For 6 crystals of space group Pm-3m that contain chlorine I computed the lattice parameter a and band gap with LAK in VASP 6.6.1, and the results are collected in the table below. The mean atomic mass given in the table is derived from the formula alone.

```
crystal	a (Å)	mean atomic mass (u)	band gap (eV)
Li4ClF3	4.3746	15	8.775
Li4Cl3F	4.9122	19	6.671
Li4BrCl3	5.2176	27	7.321
Li4Br3Cl	5.4200	38	6.591
K4ICl3	6.4996	49	5.054
K4I3Cl	6.9077	72	4.616
```

In this set, the order by lattice parameter a matches the order by mean atomic mass entry for entry. The lattice parameter a is largest for K4I3Cl, at 6.9077 Å, and smallest for Li4ClF3, at 4.3746 Å.